Calculated values of mean nearest-neighbour distance, minimum optical phonon frequency and maximum zone-centre phonon frequency without LO shift across crystals that contain hafnium

The table below lists the mean nearest-neighbour distance, minimum optical phonon frequency and maximum zone-centre phonon frequency without LO shift of 7 crystals that contain hafnium, calculated with PBE in VASP.

```
crystal                mean nearest-neighbour distance (Å)  min. optical phonon at Γ (cm⁻¹)  max. phonon at Γ, no LO shift (cm⁻¹)
HfTiGe2O8 (Immm)                                    1.9486                            83.51                                   786
Hf2Sn2PI (P4mm)                                     2.8801                            54.70                                   230
Zr2HfS6 (P-3m1)                                     2.6950                            50.42                                   270
HfZnSb (half-Heusler)                               2.8869                            81.50                                   124
Ca2ZrHfO6 (P4mm)                                    2.0982                            40.11                                   808
Zr3HfS8 (P-4m2)                                     2.5480                           -69.73                                   365
BaSrHf2O6 (P4/mmm)                                  2.2477                            40.79                                   750
```

The largest mean nearest-neighbour distance in the table belongs to HfZnSb, at 2.8869 Å, and the smallest to HfTiGe2O8, at 1.9486 Å. Crystals with a higher maximum zone-centre phonon frequency without LO shift generally have a smaller mean nearest-neighbour distance, although the trend is not without exceptions. Compare Ca2ZrHfO6 with HfTiGe2O8: the former has the higher maximum zone-centre phonon frequency without LO shift, at 808 cm⁻¹ against 786 cm⁻¹, but its mean nearest-neighbour distance of 2.0982 Å is larger than the 1.9486 Å of HfTiGe2O8.

A negative value in the table denotes an imaginary frequency, which indicates that the structure is not stable in this form.